### Table of transverse speed of sound, formation energy, longitudinal speed of sound and c-axis phonon-limited resistivity at 300 K for crystals of space group P3m1

The table lists transverse speed of sound, formation energy, longitudinal speed of sound and c-axis phonon-limited resistivity at 300 K for 10 crystals of space group P3m1, calculated with PBEsol in the unnamed code.

```
crystal    transverse speed of sound (km/s)  formation energy (eV/atom)  longitudinal speed of sound (km/s)  c-axis phonon-limited resistivity at 300 K (μΩ cm)
HfTiWC3                                4.28                       -0.65                               7.092                                                60.1
TaVMoP3                                4.06                       -0.89                               6.917                                                27.1
V3Ga2WC2                               3.86                       -0.47                               6.563                                                72.2
ZrNbN                                  3.61                       -1.15                               6.750                                                25.7
AlNiRh                                 3.31                       -0.36                               6.216                                                17.8
Ga2InAsN2                              2.73                       -0.06                               5.273                                                86.4
Cu2AgRh                                2.41                        0.14                               4.955                                                14.0
TaNbMo                                 2.30                       -0.08                               4.987                                                 9.6
HfNbSi                                 2.16                       -0.17                               4.614                                                45.3
InAu2Pd                                1.30                       -0.11                               3.396                                                11.9
```

The highest transverse speed of sound belongs to HfTiWC3, at 4.28 km/s. The lowest transverse speed of sound belongs to InAu2Pd, at 1.30 km/s. Where the longitudinal speed of sound is higher, the transverse speed of sound is mostly higher as well. ZrNbN is an exception: its longitudinal speed of sound is higher than that of V3Ga2WC2 (6.750 km/s against 6.563 km/s), yet its transverse speed of sound is lower (3.61 km/s against 3.86 km/s).